Calculated values of minimum optical phonon frequency, maximum zone-centre phonon frequency without LO shift and mean nearest-neighbour distance follow for 11 crystals of space group Imm2 that contain oxygen. Method: rigid-ion Morse. Program: LAMMPS. Mean atomic mass comes from the chemical formula, not from the calculations.

```
crystal    min. optical phonon at Γ (cm⁻¹)  mean atomic mass (u)  max. phonon at Γ, no LO shift (cm⁻¹)  mean nearest-neighbour distance (Å)
Zr2SiSnO8                           -83.00                  38.1                                1008.2                               1.9447
Si2GeSnO8                          -207.82                  31.3                                1025.4                               1.8394
Ti2SiGeO8                           166.93                  27.0                                 956.8                               1.8730
SrCaSn2O6                            56.32                  46.1                                 850.3                               2.1237
BaSc2TiO6                           121.66                  37.1                                 871.5                               2.0082
CaSc2TiO6                            48.36                  27.4                                 811.1                               1.9902
SrSc2TiO6                           130.16                  32.1                                 829.3                               1.9993
BaSrZr2O6                            14.17                  50.3                                 944.2                               2.2297
MgZn6O7                              51.37                  37.8                                 679.3                               1.9643
MgSiO3                             -107.91                  20.1                                 954.1                               1.8152
Si3Sn2O10                            33.56                  32.1                                 988.8                               1.6677
```

The mean nearest-neighbour distance of BaSrZr2O6 is the largest in the set (2.2297 Å). The mean nearest-neighbour distance of Si3Sn2O10 is the smallest (1.6677 Å). Sorting by mean nearest-neighbour distance roughly sorts by mean atomic mass too. A larger mean nearest-neighbour distance mostly means a higher mean atomic mass.

Ti2SiGeO8 and Si3Sn2O10 go against this. Ti2SiGeO8 has the larger mean nearest-neighbour distance (1.8730 Å against 1.6677 Å), yet its mean atomic mass is lower: 27.0 u against 32.1 u. SrSc2TiO6 and Zr2SiSnO8 are another exception. SrSc2TiO6 has the larger mean nearest-neighbour distance (1.9993 Å against 1.9447 Å), but its mean atomic mass is lower (32.1 u against 38.1 u). The mean nearest-neighbour distance increases step by step down the group: CaSc2TiO6 1.9902 Å, SrSc2TiO6 1.9993 Å, BaSc2TiO6 2.0082 Å. Negative frequencies in the table are imaginary frequencies. They show that the structure is not stable in this form.